# Computed density, Debye temperature and bulk modulus for crystals of space group R3m

For 18 crystals of space group R3m, the density, Debye temperature and bulk modulus given here were obtained from r2SCAN calculations carried out with the unnamed code. It should be kept in mind that calculations like these leave open whether all of the crystals can be made, as some exist only on paper.

| crystal | density (g/cm³) | elastic Debye temperature (K) | bulk modulus (GPa) |
|---|---|---|---|
| Hg2TeSe | 7.8 | 136.78 | 44 |
| Pb4TeSe3 | 7.9 | 150.34 | 34 |
| CdTe | 5.7 | 159.63 | 40 |
| GaCdBiTe | 6.4 | 177.76 | 41 |
| AlCdBiTe | 5.9 | 188.81 | 42 |
| MgTe | 3.7 | 195.82 | 37 |
| Sn4Te3S5 | 5.1 | 207.02 | 37 |
| GeTe | 5.9 | 216.78 | 31 |
| MgInAsSe | 4.4 | 249.10 | 53 |
| Sn4Se3S5 | 4.8 | 267.86 | 42 |
| GaInSbP | 5.1 | 284.40 | 60 |
| GaInAs2 | 5.4 | 287.06 | 63 |
| Be3CdSeS3 | 3.7 | 429.27 | 78 |
| MgGaInO4 | 5.6 | 510.59 | 169 |
| TaVWC2 | 12.8 | 513.65 | 298 |
| NbVCS | 6.1 | 541.19 | 168 |
| HfVMoC2 | 9.6 | 555.58 | 236 |
| MgGa2O4 | 5.3 | 629.79 | 187 |

In general, a higher Debye temperature goes along with a higher bulk modulus in this set. GeTe and Hg2TeSe go against this: GeTe has the higher Debye temperature of the two (216.78 K against 136.78 K), yet its bulk modulus is lower (31 GPa against 44 GPa). Among the entries, TaVWC2 has the highest bulk modulus at 298 GPa, while GeTe has the lowest, at 31 GPa.